Crystals that contain tin: calculated minimum optical phonon frequency, maximum zone-centre phonon frequency without LO shift and formation energy

For 7 crystals that contain tin, the minimum optical phonon frequency, maximum zone-centre phonon frequency without LO shift and formation energy were calculated with PBEsol using GPAW 26.7.0, and the results are collected in the table.

| crystal | structure | min. optical phonon at Γ (cm⁻¹) | max. phonon at Γ, no LO shift (cm⁻¹) | formation energy (eV/atom) |
|---|---|---|---|---|
| Ag2HgSn | F-43m | 65.32 | 99.1 | 0.10 |
| Si2GeSn | P3m1 | 56.44 | 431.9 | 0.13 |
| CsSnAs | P6_3mc | 33.89 | 204.4 | -0.39 |
| SnPb3Se4 | Pm-3m | -34.74 | 97.5 | -0.50 |
| Ir3Sn2S2 | R-3m | -35.36 | 441.1 | -0.31 |
| Tl2SnPbI6 | P4/mmm | -43.37 | 129.2 | -0.60 |
| PbSnS2 | Pmm2 | -82.52 | 139.0 | -0.50 |

On the whole, the formation energy was higher where the minimum optical phonon frequency was higher, although the tendency was not strict. Against this tendency, Ag2HgSn had a higher minimum optical phonon frequency than Si2GeSn (65.32 cm⁻¹ against 56.44 cm⁻¹) but a formation energy that was lower (0.10 eV/atom against 0.13 eV/atom). In this set, the formation energy was highest for Si2GeSn, with 0.13 eV/atom, and lowest for Tl2SnPbI6, with -0.60 eV/atom. We compared the 3 crystals that contain lead with the rest: their mean formation energy was -0.53 eV/atom, compared with -0.12 eV/atom for the others.

A negative number in the phonon table denoted an imaginary frequency. We read each such case as a sign that the structure was unstable in this form.